This table lists the band gap on the k-point mesh and formation energy of 12 crystals of four elements. The values were calculated with PBE+U in VASP 6.6.1. A gap below 0.1 eV counts as zero.

```
crystal,gap on the k-point mesh (eV),formation energy (eV/atom)
GdErMn12P7 (P-6),0.0,-0.702
Gd2Al2Pt6P (Amm2),0.0,-1.065
TbCo4Ni3O12 (Im-3),0.0,-1.476
SrFe2As2O8 (R-3),0.2,-1.892
LiV2AgO6 (C2/c),1.9,-2.102
Rb2MnW3O12 (R-3m),1.4,-2.219
BaMn2Ge2O7 (Cmcm),2.3,-2.371
K2Nb4V2O13 (C2/m),0.2,-2.805
KNaMn2F7 (Imma),0.6,-2.952
BaNaNiF6 (P-31c),2.6,-2.974
CaZrV2O8 (I-4m2),2.5,-2.995
CsRbVF5 (Cmcm),2.5,-3.131
```

In formation energy, KNaMn2F7 and CaZrV2O8 are very close, at −2.952 eV/atom and −2.995 eV/atom. In band gap on the k-point mesh, they are far apart, at 0.6 eV and 2.5 eV. When the formation energy is higher, the band gap on the k-point mesh is usually smaller. The trend does not hold for LiV2AgO6 and K2Nb4V2O13. LiV2AgO6 has a formation energy of −2.102 eV/atom, while K2Nb4V2O13 has −2.805 eV/atom. However, LiV2AgO6 has a band gap on the k-point mesh of 1.9 eV, which is larger than the 0.2 eV of K2Nb4V2O13. The tendency also fails for BaMn2Ge2O7 and KNaMn2F7. BaMn2Ge2O7 has a formation energy of −2.371 eV/atom, while KNaMn2F7 has −2.952 eV/atom. So BaMn2Ge2O7 has the higher formation energy. Its band gap on the k-point mesh is larger, though, with 2.3 eV against 0.6 eV for KNaMn2F7.